Maximum zone-centre phonon frequency without LO shift and Young's modulus of crystals of space group Fmmm

The table below lists the maximum zone-centre phonon frequency without LO shift and Young's modulus of 8 crystals of space group Fmmm, all calculated with EAM in LAMMPS.

```
crystal	max. phonon at Γ, no LO shift (cm⁻¹)	Young's modulus (GPa)
TiMo6	287	274.1
AlW6	270	265.5
TiMo4	283	258.5
AgW2	200	218.2
Fe2Co3Ni3	312	160.6
Fe2Co3Pd3	268	154.3
FeCo7	313	150.0
Fe2Co3Pt3	257	147.5
```

Of the crystals listed, TiMo6 has the highest Young's modulus, 274.1 GPa, and Fe2Co3Pt3 the lowest, 147.5 GPa. If the crystals are sorted by Young's modulus, their maximum zone-centre phonon frequency without LO shift shows no clear pattern.